Calculated lattice parameter b and lattice parameter c of crystals of space group Ccc2 that contain oxygen

Listed below are the lattice parameter b and lattice parameter c of 11 crystals of space group Ccc2 that contain oxygen. The numbers come from calculations with PBE+U as the method and VASP 6.6.1 as the code. The column of mean atomic mass comes from the formula, not from the calculations.

| crystal | mean atomic mass (u) | b (Å) | c (Å) |
|---|---|---|---|
| MgMnBO4 | 22.0 | 14.38 | 5.38 |
| MgCoBO4 | 22.6 | 14.64 | 5.43 |
| CaMnBO4 | 24.3 | 16.16 | 5.91 |
| CaFeBO4 | 24.4 | 15.64 | 5.93 |
| CaNiBO4 | 24.8 | 15.46 | 5.81 |
| MnGaBO4 | 28.5 | 14.98 | 5.82 |
| SrVBO4 | 30.5 | 16.24 | 6.17 |
| MgGaFeO4 | 30.6 | 16.27 | 5.43 |
| SrCrBO4 | 30.6 | 15.71 | 6.37 |
| SrNiBO4 | 31.6 | 15.98 | 5.94 |
| SrNiCO4 | 31.8 | 13.66 | 6.64 |

Crystals with a larger lattice parameter c tend to have a higher mean atomic mass as well. Compare CaFeBO4 with MgGaFeO4: although CaFeBO4 has the larger lattice parameter c, 5.93 Å as opposed to 5.43 Å, its mean atomic mass (24.4 u) is lower than that of MgGaFeO4 (30.6 u).